## Films that contain gallium: electron affinity and band gap

This table gives electron affinity and band gap for 7 films that contain gallium, all values calculated with r2SCAN in the unnamed plane-wave code. The crystal structures were relaxed beforehand with PBE.

| crystal | crystal structure | film | electron affinity (eV) | band gap (eV) |
|---|---|---|---|---|
| GaIn4P5(11-20) | R3m | 4.2 Å | 3.56 | 2.1 |
| GaInBAs3(11-20) | P3m1 | 3.9 Å | 3.75 | 1.8 |
| GaIn2Sb2As(010) | Cm | 9.0 Å | 3.85 | 1.1 |
| AlGaPN(11-20) | R3m | 3.5 Å | 4.06 | 0.9 |
| Ga6Sb3AsP2(10-10) | P31m | 18.7 Å | 4.21 | 0.4 |
| Ga3InN4(010) | Cm | 5.0 Å | 4.53 | 1.1 |
| GaInO3(001) | C2/m | 11.9 Å | 5.88 | 0.9 |

GaIn4P5(11-20) has the smallest electron affinity (3.56 eV), and GaInO3(001) the largest (5.88 eV). A larger band gap tends to go with a smaller electron affinity. Although the band gap of Ga3InN4(010) is larger than that of AlGaPN(11-20) (1.1 eV against 0.9 eV), its electron affinity is larger (4.53 eV against 4.06 eV).